### Results for point defects in crystals that contain gallium: defect formation energy and maximum gap near the Fermi level

The table below contains 17 point defects in crystals that contain gallium, together with their defect formation energy and maximum gap near the Fermi level as calculated in VASP with PBE.

```
crystal     crystal structure                                                                          defect  defect formation energy (eV)  max. gap near the Fermi level (eV)
AlGaH6                   Imma                                      H vacancy (next to 2 Ga), cell of 31 atoms                           0.6                                0.21
Ga2AsP                    R3m                                             Ga-on-As antisite, cell of 28 atoms                           2.1                                0.30
GaInAsP                   R3m  In-on-As antisite, −0.75% biaxial strain in the (0001) plane, cell of 28 atoms                           2.4                                0.36
LiGaSe2                   R3m                            Se vacancy (next to 1 Ga and 3 Li), cell of 27 atoms                           1.1                                0.71
AlGa3AsP3                 R3m                                                    Al vacancy, cell of 31 atoms                           4.4                                0.95
TiTaGaO6               P4_2nm                                       O vacancy (site 2 of 3), cell of 35 atoms                           4.7                                0.99
GaIn3O6                    R3                                                    Ga vacancy, cell of 39 atoms                           9.1                                1.16
GaCuO2               P6_3/mmc            Cu vacancy, −1% biaxial strain in the (0001) plane, cell of 31 atoms                           1.0                                1.20
AlGaInN3                   Cm                             N vacancy (next to 1 Ga and 3 In), cell of 35 atoms                           1.4                                1.38
AlGaIn2O6               P-6m2                                             Ga-on-In antisite, cell of 30 atoms                          -0.4                                1.53
Sc3AlGa2N6               C2/m                                      Sc vacancy (site 2 of 2), cell of 35 atoms                           8.1                                1.58
Al2Ga3InN6                 Cm                               Al-on-Ga antisite (site 1 of 3), cell of 24 atoms                          -1.7                                1.67
Mg2AlGa3O8                 Cm                                       O vacancy (site 6 of 6), cell of 27 atoms                           4.5                                1.71
AlGaIn2N4                  Pm                                       N vacancy (site 3 of 4), cell of 31 atoms                           2.4                                1.72
Be2Al3GaO8                 Pm                                       O vacancy (site 5 of 8), cell of 41 atoms                           6.2                                2.04
GaAlN2                   P3m1                               Al-on-Ga antisite (site 1 of 2), cell of 32 atoms                          -1.9                                2.73
Al5GaN6                    Cm                               Ga-on-Al antisite (site 3 of 5), cell of 36 atoms                           1.9                                3.48
```

The maximum gap near the Fermi level is largest for the Ga-on-Al antisite in Al5GaN6, at 3.48 eV, and smallest for the H vacancy in AlGaH6, at 0.21 eV. No clear connection between the maximum gap near the Fermi level and the defect formation energy can be seen among these crystals. The 6 crystals that contain nitrogen have a mean maximum gap near the Fermi level of 2.09 eV, while the others have a mean of 1.01 eV.